Table of crystals of space group P6_3/mcm with lattice parameter c and formation energy

Here are 8 crystals of space group P6_3/mcm with their lattice parameter c and formation energy. These values come from PBEsol calculations run in the unnamed plane-wave code. Unlike the other columns, the mean atomic mass is simply worked out from the formula.

| crystal | c (Å) | formation energy (eV/atom) | mean atomic mass (u) |
|---|---|---|---|
| La5Pb3Cl | 6.7828 | −0.9671 | 150 |
| La5Pb3Br | 6.8519 | −0.9162 | 155 |
| Ti5Ge3 | 5.1462 | −0.7754 | 57 |
| La5Sn3 | 6.8061 | −0.7014 | 131 |
| Ta5Si3 | 5.2196 | −0.5587 | 124 |
| Ta5Ge3 | 5.2780 | −0.3403 | 140 |
| Mo5Ge3 | 5.0910 | −0.0717 | 87 |
| Ta5C3 | 5.0716 | 0.0425 | 118 |

Looking down the columns, crystals with a higher formation energy usually show a smaller lattice parameter c. Compare Ta5Ge3 with Ti5Ge3. Although Ta5Ge3 has the higher formation energy, −0.3403 eV/atom against −0.7754 eV/atom, its lattice parameter c of 5.2780 Å is larger than that of Ti5Ge3, 5.1462 Å.

Along Ta5C3 0.0425 eV/atom, Ta5Si3 −0.5587 eV/atom, Ta5Ge3 −0.3403 eV/atom, where only one element changes down a group, the formation energy is not monotonic. If you sort by formation energy, Ta5C3 comes out on top with 0.0425 eV/atom and La5Pb3Cl at the bottom with −0.9671 eV/atom. Averaged over the 3 crystals that contain lanthanum, the formation energy comes to −0.8616 eV/atom, compared with −0.3407 eV/atom for the remaining ones.